The table lists the density and shear modulus of 10 crystals of space group C2, as calculated with PET-OMat-S in UPET 0.3.1.

```
crystal        density (g/cm³)  shear modulus (GPa)
CdHg5Te2Se2S2              7.0                 14.0
NbCrP8                     4.0                 71.2
Si3Ge5Sn2                  4.6                 41.0
TaAl2W3Mo2                12.8                107.8
Ta2NbSi3Ge3                9.0                109.8
ZrTi2NbSi6Ge2              5.3                 96.4
Sc3B5N8                    3.1                 55.7
CdHg5Te6                   7.8                  9.6
Si3Ge5Pb2                  5.6                 33.6
Zn2Ge2AsP3                 4.3                 46.2
```

The density ranges from 3.1 g/cm³ for Sc3B5N8 to 12.8 g/cm³ for TaAl2W3Mo2. No systematic connection between the shear modulus and the density can be made out from the values listed. Whether all of these crystals can be made is not shown by calculations of this kind. Some of them exist only on paper.